This section reports the maximum atomic spin moment and substitution energy of 18 iron-doped crystals. The values were computed at the r2SCAN level using the unnamed code.

```
crystal,crystal structure,defect,max. spin moment of an atom (μB),substitution energy (eV)
Ta2O5,Cmmm,"Fe-doped, cell of 28 atoms",2.170,8.52
Mn3Al10,P6_3/mmc,"Fe-doped, cell of 26 atoms",2.173,-0.03
TiAl6W,P4/mmm,"Fe-doped, cell of 32 atoms",2.304,-0.12
MoP,WC type,"Fe-doped, cell of 36 atoms",2.342,1.42
CuAsS,Pnma,"Fe-doped, cell of 24 atoms",2.728,0.37
In2Si2O7,C2/m,"Fe-doped, cell of 44 atoms",3.035,6.23
NbN,WC type,"Fe-doped, cell of 36 atoms",3.046,2.78
Ge3N4,P6_3/m,"Fe-doped, cell of 42 atoms",3.070,2.04
TaAl3,I4/mmm,"Fe-doped, cell of 36 atoms",3.120,0.85
CoCu2SnS4,I-42m,"Fe-doped, cell of 32 atoms",3.199,-0.04
CrRh3,Cu3Au type,"Fe-doped, cell of 32 atoms",3.340,0.31
ZnGeAs2,I-42d,"Fe-doped, cell of 32 atoms",3.381,1.19
Zn3Hg2Se5,R3m,"Fe-doped, cell of 30 atoms",3.461,1.17
ZnAg2I4,Pmn2_1,"Fe-doped, cell of 28 atoms",3.506,1.14
Ni2SiO4,spinel,"Fe-doped, cell of 28 atoms",3.536,-0.14
InP,zinc blende,"Fe-doped, cell of 32 atoms",3.604,1.34
Mg2VO4,spinel,"Fe-doped, cell of 28 atoms",3.898,2.31
MnPd,CsCl type,"Fe-doped, cell of 32 atoms",4.297,1.00
```

The substitution energy ranges from −0.14 eV for Fe-doped Ni2SiO4 to 8.52 eV for Fe-doped Ta2O5. No clear trend connects the substitution energy with the maximum atomic spin moment here. Among the 4 entries that contain oxygen, the mean substitution energy is 4.23 eV. Among the other entries, it is 0.96 eV.